The table below lists the elastic constant C33 and formation energy of 12 crystals that contain silicon, which I calculated with PET-MAD-S 1.6 in UPET.

```
crystal,C33 (GPa),formation energy (eV/atom)
ZrSi3GeSnN8 (R3m),465.2,-0.6720
ZnSiN2 (R3m),369.8,-0.6891
Hf2SiN4 (I-42d),344.6,-1.6346
MoSi2 (P6_222),323.1,-0.4345
Nb2CuAuSi4 (P-4m2),218.3,-0.3595
SiGe (P6_3mc),177.2,0.0226
MgSi2GeN4 (I-4),172.6,-0.7693
Li2SiN2 (I4/mmm),149.9,-0.5004
YAgSi (P-62m),147.7,-0.6503
TiSiGe2 (P-4m2),114.0,0.3369
SiGeSn2 (P3m1),113.5,0.1043
SiSn3C (R3m),70.1,0.5902
```

The lowest elastic constant C33 in this set is that of SiSn3C (70.1 GPa), and the highest is that of ZrSi3GeSnN8 (465.2 GPa). The formation energy and the elastic constant C33 mostly move in opposite directions in this table: a higher formation energy usually goes with a lower elastic constant C33.

For MoSi2 and MgSi2GeN4, the trend is reversed: MoSi2 has the higher formation energy of the two (-0.4345 eV/atom and -0.7693 eV/atom), but the elastic constant C33 of MoSi2 (323.1 GPa) is higher than that of MgSi2GeN4 (172.6 GPa). The 5 crystals that contain nitrogen have a mean elastic constant C33 of 300.4 GPa, compared with 166.3 GPa for the others.